# Table of density and volume per atom for crystals of space group P4/mmm

The following table holds calculated values. It gives the density and volume per atom for 9 crystals of space group P4/mmm. The calculations used PBEsol in VASP. Unlike the other columns, the mean atomic mass does not come from the calculations. It is read off the formula.

| crystal | density (g/cm³) | mean atomic mass (u) | volume per atom (Å³) |
|---|---|---|---|
| AuSbBr4 | 6.5 | 106.39 | 27.4 |
| LuHf | 12.3 | 176.73 | 23.9 |
| NbRu | 10.4 | 96.99 | 15.4 |
| SrLaF5 | 5.6 | 45.93 | 13.5 |
| GaAl3N4 | 5.0 | 25.84 | 8.6 |
| MnSi | 6.5 | 41.51 | 10.6 |
| Ta4O | 16.2 | 147.96 | 15.2 |
| Na | 1.0 | 22.99 | 38.3 |
| KScS2 | 2.9 | 37.04 | 21.5 |

No crystal in the table has a density above that of Ta4O, which is 16.2 g/cm³. None has a density below that of Na, which is 1.0 g/cm³. Crystals with a higher mean atomic mass mostly have a higher density as well. AuSbBr4 and NbRu form an exception. AuSbBr4 has the higher mean atomic mass of the two, with 106.39 u against 96.99 u. Its density, however, is lower, with 6.5 g/cm³ against 10.4 g/cm³. For AuSbBr4, the volume per atom is 27.4 Å³. For NbRu, it is 15.4 Å³. This gap in volume makes AuSbBr4 less dense, even with its heavier atoms. Density is simply mean atomic mass over volume per atom.